For 9 point defects in crystals that contain silicon, the table reports the distance to the site's neighbours and change in volume per atom as calculated with MACE-MPA-0 in MACE.

| crystal | crystal structure | defect | mean distance to neighbours (Å) | change in volume (%) |
|---|---|---|---|---|
| NiSi | P2_13 | 12.5% Ge | 2.47 | 1.985 |
| V3Si | P4_2/mmc | 4.17% Ta, +1.5% biaxial strain in the (001) plane | 2.78 | 1.314 |
| Al7Si | P4/mmm | Hg-doped, cell of 64 atoms | 2.90 | 1.037 |
| Si7Ge6C | Cm | 14.3% Ga | 2.44 | 0.846 |
| TiSi2 | Fddd | 4.17% Sb, +2.4% biaxial strain in the (001) plane | 2.79 | 0.821 |
| TiPtSi2 | Pm | Ag-doped, cell of 32 atoms | 2.74 | 0.426 |
| Si7Ge | R3m | Ga-doped, +1% biaxial strain in the (0001) plane, cell of 32 atoms | 2.38 | 0.174 |
| Si4Ge3C | R3m | Co-doped, cell of 32 atoms | 1.76 | -1.707 |
| SiC | Cm | B-doped, cell of 32 atoms | 1.75 | -2.082 |

The distance to the site's neighbours ranges from 1.75 Å for B-doped SiC to 2.90 Å for Hg-doped Al7Si. In most pairs of crystals, the one with the larger change in volume per atom also has the larger distance to the site's neighbours. Against the trend, the distance to the site's neighbours of NiSi with 12.5% Ge is smaller than that of TiSi2 with 4.17% Sb, 2.47 Å against 2.79 Å, although its change in volume per atom is larger, 1.985 % against 0.821 %. The tendency fails for Si7Ge6C with 14.3% Ga and Ag-doped TiPtSi2 too. Here Si7Ge6C with 14.3% Ga has the larger change in volume per atom, 0.846 % against 0.426 %, but its distance to the site's neighbours (2.44 Å) is smaller than that of Ag-doped TiPtSi2 (2.74 Å). Averaged over the 3 crystals that contain carbon, the distance to the site's neighbours is 1.98 Å. The remaining crystals average 2.68 Å.